### Defect formation energy and outward shift of the neighbours of point defects in crystals that contain sulfur

The defect formation energy and outward shift of the neighbours listed here for 6 point defects in crystals that contain sulfur are calculated values (AM05, SIESTA).

| crystal | crystal structure | defect | defect formation energy (eV) | mean outward shift of neighbours (Å) |
|---|---|---|---|---|
| Bi3SbS6 | – | S vacancy (site 3 of 6), sheet, cell of 29 atoms | 1.3 | −0.23 |
| SnS2 | – | Sn-on-S antisite, sheet, cell of 36 atoms | 2.0 | 0.07 |
| CdPbSeS | R3m | S vacancy, cell of 27 atoms | 2.2 | −0.06 |
| CdS | zinc blende | S vacancy, cell of 31 atoms | 3.2 | −0.47 |
| Mg4CdS5 | R3m | S vacancy (site 4 of 5), cell of 29 atoms | 3.8 | −0.31 |
| BaPbSO6 | F-43m | S vacancy, cell of 35 atoms | 6.9 | 0.50 |

The table shows no clear relation between defect formation energy and outward shift of the neighbours. No crystal in the table exceeds the S vacancy in BaPbSO6 in defect formation energy (6.9 eV), and none falls below the S vacancy in Bi3SbS6 (1.3 eV). All defects are neutral. Defect energies refer to exchange of atoms with the pure elements.